Using SIESTA at the optB88-vdW level, we obtain the band gap and Poisson's ratio of 17 crystals of three elements, listed in the table.

```
crystal                     band gap (eV)  Poisson's ratio
RbHgBr3 (cubic perovskite)            0.0            0.345
CaTaO3 (cubic perovskite)             0.0            0.343
BaSrF4 (R-3m)                         6.6            0.325
Rb2Sn2O5 (P4/mmm)                     0.0            0.314
TiMnCo2 (Heusler)                     0.0            0.310
AlIn3N4 (P-43m)                       0.5            0.304
TaNbAs2 (Imm2)                        0.0            0.275
Sn4Se3S (Pm-3m)                       0.0            0.262
GaInS2 (P-6m2)                        0.7            0.258
Sc4GeTe7 (P-3m1)                      0.6            0.257
ZrHfN2 (P4/mmm)                       0.0            0.253
SrCuO2 (P4/mmm)                       0.0            0.249
Si2CO6 (C2)                           6.1            0.242
La2PN (P4/mmm)                        0.0            0.233
KTaO3 (cubic perovskite)              2.0            0.229
Mg4Se3S (Pm-3m)                       2.1            0.207
Y2PN (P4/mmm)                         0.0            0.199
```

RbHgBr3 gives the highest Poisson's ratio, 0.345. At the other end, Y2PN gives 0.199. For these crystals, knowing the Poisson's ratio tells us little about the band gap.